## Films with (11-20) faces: work function, mean nearest-neighbour distance and density of states near the Fermi level

The table below gives calculated values of the work function, mean nearest-neighbour distance and density of states near the Fermi level for 18 films with (11-20) faces. All calculations used PBE as implemented in Quantum ESPRESSO 7.5.

| crystal | crystal structure | film | work function (eV) | mean nearest-neighbour distance (Å) | DOS within 0.2 eV of the Fermi level (states/eV per atom) |
|---|---|---|---|---|---|
| Hf3N2(11-20) | R-3m | 9.7 Å | 3.3 | 2.177 | 0.50 |
| ZrTaCN(11-20) | R3m | 9.6 Å | 3.3 | 2.157 | 0.30 |
| Nb2C(11-20) | CdI2 type | 6.3 Å | 3.4 | 2.111 | 0.88 |
| ZrTiCS(11-20) | R3m | 8.4 Å | 3.4 | 2.218 | 0.54 |
| ZrTiN2(11-20) | P-6m2 | 7.7 Å | 3.6 | 2.081 | 0.54 |
| HfNbC2(11-20) | P-6m2 | 9.6 Å | 3.7 | 2.188 | 0.62 |
| TiTaAlC(11-20) | R3m | 4.6 Å | 3.8 | 2.243 | 0.60 |
| ZrHfN2(11-20) | P-6m2 | 6.3 Å | 3.8 | 2.138 | 0.56 |
| YCd2(11-20) | P6/mmm | 7.4 Å | 3.9 | 3.044 | 1.24 |
| CaSi2(11-20) | – | 10 Å, Ca at the surface | 4.0 | 2.631 | 0.27 |
| NbN(11-20) | WC type | 11.8 Å | 4.1 | 2.178 | 0.43 |
| TiVC2(11-20) | R-3m | 7.5 Å | 4.1 | 2.025 | 0.36 |
| Nb2MoCN2(11-20) | P-6m2 | 5.9 Å | 4.1 | 2.096 | 0.65 |
| AlInBi2(11-20) | R-3m | 8.5 Å | 4.2 | 2.961 | 0.58 |
| FeNi(11-20) | R-3m | 8.8 Å | 4.3 | 2.448 | 1.02 |
| WMoN2(11-20) | P6_3/mmc | 7.2 Å | 4.4 | 2.108 | 0.59 |
| TaWN2(11-20) | P-6m2 | 7.3 Å | 4.5 | 2.125 | 0.46 |
| CuPt(11-20) | WC type | 4.1 Å | 5.0 | 2.544 | 1.29 |

The density of states near the Fermi level and the work function do not appear to be related in any systematic way here. The 4 crystals that contain zirconium have a mean work function of 3.5 eV, compared with 4.1 eV for the rest.